# Densities of states near the Fermi level of crystals that contain silicon from calculation

For 11 crystals that contain silicon, we calculated the densities of states near the Fermi level with rev-vdW-DF2, using VASP. The results are given below. Structural relaxation had been carried out with PBE before the present calculations. The column of mean atomic mass is determined by the formula, not by the calculations.

```json
[
  {"crystal": "TiSi (Pnma)", "mean atomic mass (u)": 38.0, "DOS within 0.2 eV of the Fermi level (states/eV per atom)": 0.32},
  {"crystal": "W2MoSi3Ge3 (Cm)", "mean atomic mass (u)": 85.1, "DOS within 0.2 eV of the Fermi level (states/eV per atom)": 0.15},
  {"crystal": "NbV2Si6 (C222)", "mean atomic mass (u)": 40.4, "DOS within 0.2 eV of the Fermi level (states/eV per atom)": 0.52},
  {"crystal": "Ti2NbSi6 (C222)", "mean atomic mass (u)": 39.7, "DOS within 0.2 eV of the Fermi level (states/eV per atom)": 0.31},
  {"crystal": "ZrSi2 (Fddd)", "mean atomic mass (u)": 49.1, "DOS within 0.2 eV of the Fermi level (states/eV per atom)": 0.35},
  {"crystal": "Si2GeC (P-4m2)", "mean atomic mass (u)": 35.2, "DOS within 0.2 eV of the Fermi level (states/eV per atom)": 0.19},
  {"crystal": "W2Si3Ge (P4mm)", "mean atomic mass (u)": 87.4, "DOS within 0.2 eV of the Fermi level (states/eV per atom)": 0.13},
  {"crystal": "ZrTi2Si2Ge (Cmmm)", "mean atomic mass (u)": 52.6, "DOS within 0.2 eV of the Fermi level (states/eV per atom)": 0.56},
  {"crystal": "NiSi (Pnma)", "mean atomic mass (u)": 43.4, "DOS within 0.2 eV of the Fermi level (states/eV per atom)": 0.26},
  {"crystal": "VSi2 (P6_422)", "mean atomic mass (u)": 35.7, "DOS within 0.2 eV of the Fermi level (states/eV per atom)": 0.58},
  {"crystal": "Si2Pb3C3 (P3m1)", "mean atomic mass (u)": 89.2, "DOS within 0.2 eV of the Fermi level (states/eV per atom)": 0.34}
]
```

VSi2 has the highest density of states near the Fermi level in the table, and W2Si3Ge has the lowest density of states near the Fermi level. In this table, the mean atomic mass and the density of states near the Fermi level vary largely independently of each other.